Calculated minimum direct gap, lattice parameter a and density for crystals with the cubic perovskite structure that contain fluorine

The table below covers 8 crystals with the cubic perovskite structure that contain fluorine and gives the minimum direct gap, lattice parameter a and density of each. LDA calculations in GPAW 26.7.0 supply every value.

```
crystal  minimum direct gap (eV)  a (Å)  density (g/cm³)
CsSnF3                     1.015  4.621             5.19
BaLiF3                     6.582  3.911             5.59
CsCdF3                     4.640  4.376             5.99
CsSrF3                     6.293  4.653             4.57
CaLiF3                     6.650  3.645             3.57
CsPbF3                     2.220  4.718             6.28
KMgF3                      7.748  3.908             3.35
LiPbF3                     3.672  3.800             8.20
```

KMgF3 shows the lowest density (3.35 g/cm³), while LiPbF3 shows the highest (8.20 g/cm³). Crystals with a larger minimum direct gap mostly have a lower density. CsCdF3 and CsSnF3 run against this tendency: CsCdF3 has the larger minimum direct gap (4.640 eV against 1.015 eV), yet its density is higher (5.99 g/cm³ against 5.19 g/cm³).